We consider 8 point defects in crystals that contain silver. For each of them, defect formation energy, outward shift of the neighbours and maximum shift of a host atom were calculated with PET-OMat-S+D3(BJ), using UPET 0.3.1.

\begin{tabular}{lrrrrr}
\hline
crystal & crystal structure & defect & defect formation energy (eV) & mean outward shift of neighbours (Å) & max. shift of a host atom (Å) \\
\hline
AgGaS2 & I-42d & Ag-on-Ga antisite, cell of 32 atoms & 2.88 & 0.146 & 0.151 \\
Ag4I3Cl & P3m1 & Cl-on-I antisite (site 2 of 3), cell of 32 atoms & -0.38 & 0.244 & 1.057 \\
GaInAg2Se4 & I-4 & Ga vacancy, cell of 31 atoms & 3.20 & -0.279 & 0.410 \\
CuAgHgSnTe4 & I-4 & Hg-on-Cu antisite, cell of 32 atoms & 0.23 & 0.256 & 0.271 \\
AgHgAsS3 & Cc & S vacancy (next to 2 Ag, 1 As and 1 Hg), cell of 35 atoms & 1.77 & -0.318 & 1.066 \\
InAgI4 & P2/m & I vacancy (next to 1 Ag and 2 In), cell of 23 atoms & 1.92 & 0.306 & 0.355 \\
Cs2ScAgCl6 & Fm-3m & Cs vacancy, cell of 29 atoms & 5.02 & 0.039 & 0.110 \\
LiAgAu2I8 & P-1 & Ag-on-Au antisite (site 1 of 2), cell of 24 atoms & 0.09 & 0.048 & 0.091 \\
\hline
\end{tabular}

For the S vacancy in AgHgAsS3 the maximum shift of a host atom is 1.066 Å, the largest value in the table. For the Ag-on-Au antisite in LiAgAu2I8 it is 0.091 Å, the smallest value. Now we compare the defect formation energy with the maximum shift of a host atom. In this table, no clear relation between them can be seen.